## Results for single layers: effective hole mass and energy above the bulk

This table holds calculated values of effective hole mass and energy above the bulk for 11 single layers. The calculations used r2SCAN+D3(BJ) and were run in VASP.

<table>
<tr><th>crystal</th><th>hole mass (mₑ)</th><th>energy above the bulk (J/m²)</th></tr>
<tr><td>CdCl2</td><td>1.11</td><td>0.194</td></tr>
<tr><td>GaIn3Te4</td><td>3.05</td><td>0.241</td></tr>
<tr><td>GaInTeSe</td><td>3.06</td><td>0.258</td></tr>
<tr><td>Sn4Se5S3</td><td>0.43</td><td>0.294</td></tr>
<tr><td>GeSn2Se6</td><td>0.38</td><td>0.295</td></tr>
<tr><td>SiP</td><td>1.71</td><td>0.298</td></tr>
<tr><td>MgMn2O8</td><td>2.05</td><td>0.315</td></tr>
<tr><td>HfS2</td><td>0.27</td><td>0.327</td></tr>
<tr><td>ZrSeS</td><td>0.23</td><td>0.327</td></tr>
<tr><td>HfSe2</td><td>0.20</td><td>0.335</td></tr>
<tr><td>HfTiS4</td><td>0.22</td><td>0.372</td></tr>
</table>

In most pairs of crystals, the one with the higher energy above the bulk has the smaller effective hole mass. An exception appears between MgMn2O8 (energy above the bulk 0.315 J/m², effective hole mass 2.05 mₑ) and Sn4Se5S3 (energy above the bulk 0.294 J/m², effective hole mass 0.43 mₑ). The energy above the bulk is higher for MgMn2O8, but its effective hole mass is larger. Another exception appears for GaInTeSe and CdCl2. The energy above the bulk of GaInTeSe is higher (0.258 J/m² against 0.194 J/m²), while its effective hole mass of 3.06 mₑ is larger than the 1.11 mₑ of CdCl2.